Crystals of space group Immm that contain tellurium: volume per atom, lattice parameter b and lattice parameter c

Below are 6 crystals of space group Immm that contain tellurium. For each one the table gives the volume per atom, lattice parameter b and lattice parameter c, as calculated with PBE in GPAW.

| crystal | volume per atom (Å³) | b (Å) | c (Å) |
|---|---|---|---|
| HgPb2Te3 | 33.111 | 6.4539 | 13.49 |
| Pb3TeSe2 | 31.678 | 6.3470 | 13.41 |
| InTe | 30.518 | 4.5125 | 12.22 |
| Sn3TeSe2 | 29.363 | 6.1899 | 13.07 |
| Cd3TeSe2 | 25.172 | 5.8954 | 12.50 |
| Sr2NiTeO6 | 14.915 | 5.5093 | 9.90 |

The largest volume per atom in the table belongs to HgPb2Te3 (33.111 Å³). The smallest volume per atom belongs to Sr2NiTeO6 (14.915 Å³). In most cases, the crystals with a larger lattice parameter c also show a larger volume per atom. Exceptions exist. Take Sn3TeSe2: its lattice parameter c, 13.07 Å, is larger than that of InTe, 12.22 Å. Yet its volume per atom, 29.363 Å³, is smaller than that of InTe, 30.518 Å³.